Values: density, volume per atom and formation energy of 10 crystals that contain selenium, obtained from PBE+D3(BJ) calculations run in VASP 6.6.1. The mean atomic mass is not a calculated result but follows from the formula.

| crystal | mean atomic mass (u) | density (g/cm³) | volume per atom (Å³) | formation energy (eV/atom) |
|---|---|---|---|---|
| NbMo2Se3S3 (P3m1) | 69 | 6.10 | 18.693 | -0.888 |
| Mo4Te2SeS5 (Pm) | 73 | 6.31 | 19.265 | -0.753 |
| MoSe2 (P6_3/mmc) | 85 | 7.12 | 19.737 | -0.678 |
| NbW3Se7S (P3m1) | 102 | 8.58 | 19.817 | -0.662 |
| Sn4SeS7 (P3m1) | 65 | 4.69 | 22.938 | -0.504 |
| PbBi6Se10 (R-3m) | 132 | 7.79 | 28.236 | -0.419 |
| Bi4Sb4Te3Se3S6 (Pm) | 107 | 6.51 | 27.224 | -0.281 |
| Ge5Se9S (P3m1) | 74 | 5.57 | 21.983 | -0.165 |
| Sn4Te3Se5 (Cm) | 104 | 6.03 | 28.737 | -0.149 |
| ReWTe2Se2 (P3m1) | 131 | 10.01 | 21.646 | -0.104 |

At the extremes of volume per atom stand Sn4Te3Se5 with 28.737 Å³ and NbMo2Se3S3 with 18.693 Å³. In most pairs of crystals, the one with the larger volume per atom also has the higher formation energy.

PbBi6Se10 goes against this: its volume per atom is larger than that of ReWTe2Se2 (28.236 Å³ against 21.646 Å³), yet its formation energy is lower (-0.419 eV/atom against -0.104 eV/atom). Mean volume per atom: 19.232 Å³ for the 3 crystals that contain molybdenum, 24.369 Å³ for the rest.